Values of density of states near the Fermi level and work function for 17 films with (100) faces. They were calculated in SIESTA with LDA. Before these calculations, all structures had been relaxed with PBEsol.

```
crystal	crystal structure	film	DOS within 0.2 eV of the Fermi level (states/eV per atom)	work function (eV)
TiSi(100)	Pnma	9.7 Å	0.554	2.898
Al2NiPt(100)	Pmn2_1	6.2 Å	0.396	4.745
Ca5Zn4Co6Si10(100)	–	10 Å, Zn at the surface	0.598	3.977
Ba2Ca5(100)	C2/m	6.6 Å	1.300	1.462
V2CoRuGe2(100)	Pmn2_1	9.4 Å	1.047	4.723
Ta2W(100)	Fmmm	4.8 Å	0.834	3.385
VAl3(100)	I4/mmm	5.6 Å	0.698	4.345
Ti2SiC(100)	Imm2	8.8 Å	0.910	4.092
MnCoAs(100)	Pmm2	8.8 Å	1.013	4.199
CaAg(100)	Cmcm	4.0 Å	0.414	2.445
YCu2Si2(100)	–	8 Å, Cu at the surface	0.450	4.159
CoP(100)	Pnma	5.0 Å	0.857	5.204
ZrTa2Ga9(100)	C2/m	20.7 Å	0.345	4.317
NiPtMo(100)	Imm2	6.7 Å	1.113	4.749
ZrCuSiP(100)	P4/nmm	3.6 Å	0.420	4.744
CoNiSi4(100)	–	8 Å, Co at the surface	0.411	5.064
TaSiAs(100)	P4/nmm	3.5 Å	0.504	5.028
```

For work function, the top value is 5.204 eV, for CoP(100). The bottom value is 1.462 eV, for Ba2Ca5(100). Work function says little about density of states near the Fermi level in this set. No clear pattern shows. NiPtMo(100) and ZrCuSiP(100) have nearly the same work function, 4.749 eV and 4.744 eV. Their density of states near the Fermi level differs clearly: 1.113 states/eV per atom for NiPtMo(100), 0.420 states/eV per atom for ZrCuSiP(100). Crystals that contain calcium number 3. On average their work function is 2.628 eV. For the remaining crystals it is 4.404 eV.